# Table of minimum direct gap, mean nearest-neighbour distance and effective electron mass for crystals that contain strontium

The table below lists the minimum direct gap, mean nearest-neighbour distance and effective electron mass of 8 crystals that contain strontium, all calculated with r2SCAN+D4 in the unnamed code.

```json
[
  {"crystal": "SrCd2O3 (Immm)", "minimum direct gap (eV)": 1.16, "mean nearest-neighbour distance (Å)": 2.279, "electron mass (mₑ)": 0.237},
  {"crystal": "Ba2Sr2P2O (I4/mmm)", "minimum direct gap (eV)": 0.92, "mean nearest-neighbour distance (Å)": 2.806, "electron mass (mₑ)": 0.268},
  {"crystal": "SrZn2O3 (Immm)", "minimum direct gap (eV)": 2.57, "mean nearest-neighbour distance (Å)": 2.098, "electron mass (mₑ)": 0.303},
  {"crystal": "Sr2NF (Fd-3m)", "minimum direct gap (eV)": 1.78, "mean nearest-neighbour distance (Å)": 2.611, "electron mass (mₑ)": 0.402},
  {"crystal": "SrCa2O3 (Immm)", "minimum direct gap (eV)": 3.41, "mean nearest-neighbour distance (Å)": 2.326, "electron mass (mₑ)": 0.414},
  {"crystal": "BaSrCu2S2F2 (P4mm)", "minimum direct gap (eV)": 2.02, "mean nearest-neighbour distance (Å)": 2.447, "electron mass (mₑ)": 0.518},
  {"crystal": "BaSrO4 (Cmmm)", "minimum direct gap (eV)": 3.07, "mean nearest-neighbour distance (Å)": 1.866, "electron mass (mₑ)": 0.586},
  {"crystal": "Sr3Al2O6 (I4/mmm)", "minimum direct gap (eV)": 2.78, "mean nearest-neighbour distance (Å)": 2.031, "electron mass (mₑ)": 0.619}
]
```

At the upper end of the range of effective electron mass lies Sr3Al2O6 with 0.619 mₑ, and at the lower end SrCd2O3 with 0.237 mₑ. Crystals with a larger minimum direct gap tend to have a larger effective electron mass as well. Compared with Sr3Al2O6, SrCa2O3 has a larger minimum direct gap (3.41 eV vs. 2.78 eV) and still a smaller effective electron mass (0.414 mₑ vs. 0.619 mₑ), contrary to the trend.